Calculations with GLLB-SC in GPAW gave the band gap and effective electron mass of 8 crystals that contain iodine, which are collected in the table. The structures used were those relaxed previously with PBE+D3(BJ), a separate method. Mean atomic masses follow from the formulas alone and are not part of the computed results.

```
crystal	structure	mean atomic mass (u)	band gap (eV)	electron mass (mₑ)
YBiI6	R3	132.4	4.5	1.9
BiAsS2I2	Pmc2_1	100.3	2.5	0.4
Bi2SbAsS4I4	Pm	104.2	2.3	0.4
ZnPbI4	P3m1	130.0	2.2	0.5
HfAsI	P3m1	126.8	2.0	0.5
Bi2Te2ICl	P3m1	139.3	1.8	0.3
As2Te2ICl	P3m1	94.6	1.2	0.2
Sb2Te2ICl	P3m1	110.2	1.1	0.2
```

The data show that a larger band gap is usually found alongside a larger effective electron mass. An exception is found in ZnPbI4 and BiAsS2I2: the effective electron mass of ZnPbI4 is larger (0.5 mₑ against 0.4 mₑ), but its band gap of 2.2 eV is smaller than the 2.5 eV of BiAsS2I2. Another exception is found for HfAsI and Bi2SbAsS4I4. Although HfAsI has the larger effective electron mass (0.5 mₑ, against 0.4 mₑ for Bi2SbAsS4I4), its band gap of 2.0 eV is smaller than that of Bi2SbAsS4I4, which is 2.3 eV. The band gap follows no single direction in the series As2Te2ICl 1.2 eV, Sb2Te2ICl 1.1 eV, Bi2Te2ICl 1.8 eV, in which one element descends its group.